# Calculated formation energy, Fermi velocity and mean nearest-neighbour distance of crystals that contain tantalum

Here we look at 13 crystals that contain tantalum. For each one, the table gives the formation energy, Fermi velocity and mean nearest-neighbour distance, calculated with revPBE using GPAW.

| crystal | formation energy (eV/atom) | mean Fermi velocity (×10⁵ m/s) | mean nearest-neighbour distance (Å) |
|---|---|---|---|
| TaNb3 (Fm-3m) | -0.0013 | 5.1 | 2.8779 |
| HfTaMo2 (P4/mmm) | -0.0672 | 4.5 | 2.8287 |
| TiTaMo2 (P4/mmm) | -0.0935 | 4.3 | 2.7830 |
| TaNi3 (Fm-3m) | -0.1795 | 2.5 | 2.5510 |
| TaNiSi (half-Heusler) | -0.3182 | 3.7 | 2.4655 |
| TaMoCN (P3m1) | -0.4037 | 3.1 | 2.1883 |
| TiTaRu2 (Heusler) | -0.5243 | 3.3 | 2.7214 |
| TaC (rock salt) | -0.6522 | 9.4 | 2.2466 |
| TiTaC2 (P4/mmm) | -0.8266 | 6.8 | 2.2118 |
| HfTaC2 (P4/mmm) | -0.8315 | 8.0 | 2.2845 |
| TiTaCN (P3m1) | -0.9344 | 4.1 | 2.1824 |
| HfTaCN (P3m1) | -0.9769 | 4.8 | 2.2455 |
| ZrTaCN (P3m1) | -0.9973 | 4.9 | 2.2496 |

As a general tendency, the formation energy is higher where the mean nearest-neighbour distance is larger. HfTaC2 and TaMoCN go against this. With 2.2845 Å, HfTaC2 has the larger mean nearest-neighbour distance (for TaMoCN it is 2.1883 Å), but the formation energy of HfTaC2, -0.8315 eV/atom, is lower than that of TaMoCN, -0.4037 eV/atom. TaMoCN and TiTaC2 have nearly the same mean nearest-neighbour distance (2.1883 Å and 2.2118 Å), but clearly different values of the formation energy: -0.4037 eV/atom and -0.8266 eV/atom. Look at the series TiTaCN 2.1824 Å, ZrTaCN 2.2496 Å, HfTaCN 2.2455 Å. Only one element is swapped, each time for the next one down its group, yet the mean nearest-neighbour distance does not move in one direction throughout.